This table holds ionisation energy, electron affinity and band gap of 15 films with (110) faces, all worked out by calculation in VASP with r2SCAN+D3(BJ). Before these calculations, each structure was relaxed using PBEsol.

| crystal | crystal structure | film | ionisation energy (eV) | electron affinity (eV) | band gap (eV) |
|---|---|---|---|---|---|
| CdO(110) | zinc blende | 10.7 Å | 5.94 | 5.28 | 0.7 |
| BP(110) | zinc blende | 12.8 Å | 5.71 | 5.05 | 0.7 |
| InN(110) | zinc blende | 8.8 Å | 5.36 | 4.73 | 0.6 |
| GaCuSe2(110) | I-42d | 5.9 Å | 5.49 | 4.71 | 0.8 |
| SiO2(110) | C222_1 | 13.1 Å | 7.24 | 4.64 | 2.6 |
| Al7Sb2As5(110) | – | 14 Å, Sb at the surface | 4.96 | 4.43 | 0.5 |
| Hg2TeSe(110) | Pmc2_1 | 7.7 Å | 5.25 | 4.38 | 0.9 |
| Ga3AsP2(110) | Cmc2_1 | 11.4 Å | 5.46 | 3.85 | 1.6 |
| InP(110) | – | 8 Å, P at the surface | 5.45 | 3.85 | 1.6 |
| AlP(110) | zinc blende | 3.9 Å | 6.30 | 3.68 | 2.6 |
| CdCN2(110) | I-42d | 13.8 Å | 6.13 | 3.66 | 2.5 |
| In2BiP(110) | – | 8 Å, Bi at the surface | 3.72 | 3.39 | 0.3 |
| MgS(110) | rock salt | 7.3 Å | 5.43 | 3.05 | 2.4 |
| CuI(110) | zinc blende | 10.6 Å | 4.80 | 2.76 | 2.0 |
| CaCl2(110) | fluorite | 11.7 Å | 6.47 | 1.46 | 5.0 |

The band gap ranges from 0.3 eV for In2BiP(110) to 5.0 eV for CaCl2(110). A larger band gap tends to go with a higher ionisation energy, though not in every case. CuI(110) goes against this. Its band gap is larger than that of CdO(110) (2.0 eV against 0.7 eV), yet its ionisation energy is lower (4.80 eV against 5.94 eV). MgS(110) is another exception. It has the larger band gap (2.4 eV against 0.7 eV for BP(110)), yet its ionisation energy is lower, at 5.43 eV against 5.71 eV.